**Table of effective hole mass, band gap and effective electron mass: crystals that contain magnesium**

Each of the 9 crystals that contain magnesium below was calculated with revTPSS in VASP, and the table gives the resulting effective hole mass, band gap and effective electron mass. Structural relaxation was done first, with r2SCAN, and the calculations here were run on the resulting structures.

```
crystal              hole mass (mₑ)  band gap (eV)  electron mass (mₑ)
Mg2SiH2O5 (Imm2)              6.619          4.663                0.46
Mg2SiGeO6 (Cc)                2.308          3.572                0.40
MgCdC2S6 (R-3)                1.124          1.007                0.51
MgSnO2 (Pmmn)                 0.706          1.690                0.49
Mg5Zn3Se4S4 (Cm)              0.549          2.121                0.20
CaMgS2 (P4/mmm)               0.467          2.423                0.34
MgCu2SiSe4 (Pmn2_1)           0.464          1.092                0.15
Mg2Cd4Se3S3 (P3m1)            0.446          1.295                0.15
SrMgSe2 (P4/mmm)              0.347          1.167                0.14
```

Of the crystals in the table, MgCdC2S6 has the largest effective electron mass, 0.51 mₑ, and SrMgSe2 the smallest, 0.14 mₑ. As a tendency, the crystals with the larger effective hole masses are also those with the larger effective electron masses, with some exceptions. One case against the tendency: Mg2SiH2O5 has an effective hole mass of 6.619 mₑ and MgCdC2S6 one of 1.124 mₑ, but the effective electron mass of Mg2SiH2O5 (0.46 mₑ) is smaller than that of MgCdC2S6 (0.51 mₑ). For CaMgS2 the effective hole mass is 0.467 mₑ and the effective electron mass 0.34 mₑ. For MgCu2SiSe4 the effective hole mass is about the same, 0.464 mₑ, but the effective electron mass is 0.15 mₑ.